Calculated c-axis lattice thermal conductivity at 300 K and elastic constant C33, crystals of space group P-3m1

The table covers 11 crystals of space group P-3m1. Their c-axis lattice thermal conductivity at 300 K and elastic constant C33 were not measured but calculated, using PBEsol as implemented in Quantum ESPRESSO.

| crystal | c-axis lattice thermal conductivity at 300 K (W/(m K)) | C33 (GPa) |
|---|---|---|
| Li6NCl3 | 2 | 71.94 |
| CaCd2As2 | 2 | 86.93 |
| CaCd2P2 | 3 | 97.59 |
| CaZn2As2 | 3 | 110.64 |
| CaZn2P2 | 5 | 130.62 |
| La2SeO2 | 9 | 168.54 |
| Zr2SN2 | 9 | 260.96 |
| Sc2InN3 | 9 | 384.49 |
| AlIn2N3 | 8 | 423.61 |
| Sc2GaN3 | 8 | 431.17 |
| Al2GaN3 | 17 | 616.61 |

Where the elastic constant C33 was higher, the c-axis lattice thermal conductivity at 300 K was mostly higher too. An example that did not follow was AlIn2N3 against La2SeO2. The elastic constant C33 was 423.61 GPa for AlIn2N3 and 168.54 GPa for La2SeO2, yet the c-axis lattice thermal conductivity at 300 K of AlIn2N3 (8 W/(m K)) was lower than that of La2SeO2 (9 W/(m K)).